# Results for point defects in crystals that contain silicon, distance to the site's neighbours and change in volume per atom

Here are the calculated distance to the site's neighbours and change in volume per atom for 11 point defects in crystals that contain silicon, obtained with PET-OMat-S in UPET.

| crystal | crystal structure | defect | mean distance to neighbours (Å) | change in volume (%) |
|---|---|---|---|---|
| SiC | wurtzite | 25% N | 1.89 | -2.09 |
| W3Mo2Si6Ge4 | I4mm | 12.5% As | 2.75 | 0.27 |
| Si2Ge9Sn | P3m1 | Sb-doped, cell of 48 atoms | 2.66 | 0.27 |
| SiGe7 | P3m1 | P-doped, cell of 32 atoms | 2.48 | 0.28 |
| W4Si7Ge | Amm2 | Zn-doped, cell of 24 atoms | 2.66 | 0.62 |
| Si5Ge7 | P3m1 | Al-doped, cell of 36 atoms | 2.48 | 0.65 |
| TiSi | Cmmm | 6.25% Ge | 2.79 | 0.77 |
| Si5Ge6Pb | P3m1 | 20% Ga | 2.51 | 1.62 |
| TiSi6C7 | R3m | 16.7% Al | 2.01 | 2.44 |
| TiSiO4 | P2 | Cl-doped, cell of 36 atoms | 2.37 | 2.64 |
| TiMoSi2 | Pmn2_1 | 25% Zr | 2.70 | 2.66 |

Sorting by change in volume per atom does not sort the distance to the site's neighbours in any recognizable way. The 4 crystals that contain titanium have a mean change in volume per atom of 2.13 %. For the others the mean is 0.23 %.